## Computed band gaps for crystals that contain nitrogen

Listed below are 7 crystals that contain nitrogen together with their band gaps. These values were obtained from LDA calculations in CP2K. Structural relaxation was carried out in advance with HSE06+D3, not with the method used for the values reported here. It should be kept in mind that the mean atomic mass follows from the composition and was not calculated. Not every crystal considered here is necessarily one that can be made. Calculations of this kind do not decide that, and some of the crystals exist only on paper.

\begin{tabular}{lrr}
\hline
crystal & band gap (eV) & mean atomic mass (u) \\
\hline
H4CN2O (Pnma) & 5.30 & 7.51 \\
H3C4S2NO (P-1) & 1.16 & 13.20 \\
TeH4CN2 (Pnma) & 2.79 & 21.46 \\
H2C9S2I2N2 (P-1) & 1.43 & 26.83 \\
H11C16N3 (P-1) & 1.85 & 8.18 \\
H2C8SNF3 (P-1) & 2.32 & 13.41 \\
H4C9N2O (C2/m) & 1.30 & 9.76 \\
\hline
\end{tabular}

The band gap ranges from 1.16 eV for H3C4S2NO to 5.30 eV for H4CN2O. The mean atomic mass and the band gap of these crystals do not appear to be related in any clear way.